Mean nearest-neighbour distances for a set of crystals that contain manganese

The table below gives mean nearest-neighbour distances for 17 crystals that contain manganese, calculated with WC using SIESTA 5.4.2. The mean atomic mass is included for reference. It follows from the formula and involves no calculation of the crystal.

| crystal | mean nearest-neighbour distance (Å) | mean atomic mass (u) |
|---|---|---|
| MgMn4O8 (R-3m) | 1.927 | 28.6 |
| Mn3Zn2O8 (C2/m) | 1.889 | 32.6 |
| Mn3Cd2O8 (C2/m) | 1.929 | 39.8 |
| Mn2Cd2O7 (Fd-3m) | 1.925 | 40.6 |
| MnRuO3 (R3c) | 1.940 | 40.8 |
| CaMnFeP2 (I-4m2) | 2.368 | 42.6 |
| La2MnCoO6 (R-3) | 2.022 | 48.8 |
| Mn6O (P-31m) | 1.928 | 49.4 |
| MnAsS (Pnma) | 2.376 | 54.0 |
| NbMnSi (P-62m) | 2.445 | 58.6 |
| Mn2Co2Ni3Pd (Pmm2) | 2.462 | 63.8 |
| Zr2V3Mn (R-3m) | 2.624 | 65.0 |
| Mn3Zn4Au (Cmmm) | 2.621 | 77.9 |
| MnFePd2 (I-4m2) | 2.629 | 80.9 |
| HfVMn (Imma) | 2.620 | 94.8 |
| MnFeCo3Pt3 (R-3m) | 2.618 | 109.1 |
| MnFePt2 (I-4m2) | 2.641 | 125.2 |

Of the crystals listed, MnFePt2 has the largest mean nearest-neighbour distance (2.641 Å) and Mn3Zn2O8 the smallest (1.889 Å). Across the table, a larger mean nearest-neighbour distance tends to go with a higher mean atomic mass. Zr2V3Mn and MnFeCo3Pt3 go against this tendency. Zr2V3Mn has the larger mean nearest-neighbour distance of the two (2.624 Å against 2.618 Å), yet its mean atomic mass (65.0 u) is lower than that of MnFeCo3Pt3 (109.1 u). Mn3Zn4Au and MnFePt2 have nearly the same mean nearest-neighbour distance (2.621 Å and 2.641 Å) but clearly different mean atomic masses: 77.9 u and 125.2 u.